Crystals that contain oxygen: calculated effective electron mass, mean nearest-neighbour distance and minimum direct gap

Calculations were carried out with the unnamed plane-wave code at the r2SCAN level for 10 crystals that contain oxygen. The effective electron mass, mean nearest-neighbour distance and minimum direct gap obtained are listed below. Unlike the other quantities, the mean atomic mass follows from the composition alone and was not obtained from the calculations.

```
crystal,structure,electron mass (mₑ),mean atomic mass (u),mean nearest-neighbour distance (Å),minimum direct gap (eV)
SrSn2PbO6,Pmm2,0.27,63,2.154,2.947
KLuZr2O6,Pmm2,0.51,49,2.093,4.502
GaInAg2O4,C2/m,0.32,58,2.046,1.278
Bi2SeO6,Ccce,0.49,66,1.949,2.769
HfPbSO2,P4/mmm,0.19,90,2.331,1.840
ZrHfGe2O8,C2/m,1.01,45,1.925,2.676
MgZnSnO3,P3m1,0.38,43,2.032,1.370
BaSrHf2O6,Pmm2,0.49,68,2.236,4.454
SiGeO4,Pmn2_1,0.40,27,1.808,3.888
Zn3CdO4,R3m,0.13,47,1.983,0.535
```

- A tendency is observed for the mean atomic mass to be higher where the mean nearest-neighbour distance is larger.
- Not every pair fits. For KLuZr2O6 the mean nearest-neighbour distance is 2.093 Å and the mean atomic mass is 49 u. For Bi2SeO6 they are 1.949 Å and 66 u. The mean atomic mass of KLuZr2O6 is lower, although its mean nearest-neighbour distance is larger.
- Among the crystals listed, the mean nearest-neighbour distance is largest for HfPbSO2, at 2.331 Å, and smallest for SiGeO4, at 1.808 Å.